**Formation energy, maximum zone-centre phonon frequency without LO shift and volume per atom across crystals that contain aluminium**

Logged here are 15 crystals that contain aluminium with their formation energy, maximum zone-centre phonon frequency without LO shift and volume per atom, computed at the MACE-MPA-0 level using MACE.

```
crystal           formation energy (eV/atom)  max. phonon at Γ, no LO shift (cm⁻¹)  volume per atom (Å³)
LaYAl2O6 (Imm2)                      −3.4445                                   725                  10.8
ScAlO3 (Cc)                          −3.3453                                   756                  14.9
YAlO3 (C2/m)                         −3.2664                                   740                  12.1
Al2SeO2 (I4/mmm)                     −1.9396                                   655                  12.5
Y3AlN4 (R-3m)                        −1.4654                                   579                  13.2
Al3Ga2InN6 (Pm)                      −0.8608                                   746                  11.8
AlGaIn6S8 (Amm2)                     −0.5647                                   407                  26.9
Al4As3P (Amm2)                       −0.5161                                   378                  22.7
Ti4AlGa3 (Pmmm)                      −0.4650                                   303                  15.8
Al4GaAs5 (Imm2)                      −0.4606                                   338                  23.4
AlGa8Ni6 (R-3)                       −0.4345                                   330                  14.1
Al7Cu4Ir (Pmmm)                      −0.2003                                   437                  16.2
AlBP2 (R3m)                          −0.1827                                   509                  16.1
Al2GaCu2 (P3m1)                      −0.1375                                   306                  15.0
AlCuSb2P2 (C2)                        0.0304                                   332                  21.7
```

Of the crystals listed, AlCuSb2P2 has the highest formation energy, at 0.0304 eV/atom, whilst LaYAl2O6 has the lowest, at −3.4445 eV/atom. Taken across the table, the crystals with the higher maximum zone-centre phonon frequency without LO shift mostly show the lower formation energy. Compare AlBP2 and Ti4AlGa3. Although AlBP2 has the higher maximum zone-centre phonon frequency without LO shift (509 cm⁻¹, with 303 cm⁻¹ for Ti4AlGa3), its formation energy is higher, at −0.1827 eV/atom against −0.4650 eV/atom. Although the maximum zone-centre phonon frequency without LO shift of YAlO3 (740 cm⁻¹) is close to that of Al3Ga2InN6 (746 cm⁻¹), the formation energy is quite different, −3.2664 eV/atom for YAlO3 and −0.8608 eV/atom for Al3Ga2InN6. Splitting the table, the 4 crystals that contain oxygen average −2.9989 eV/atom in formation energy, and the rest average −0.4779 eV/atom.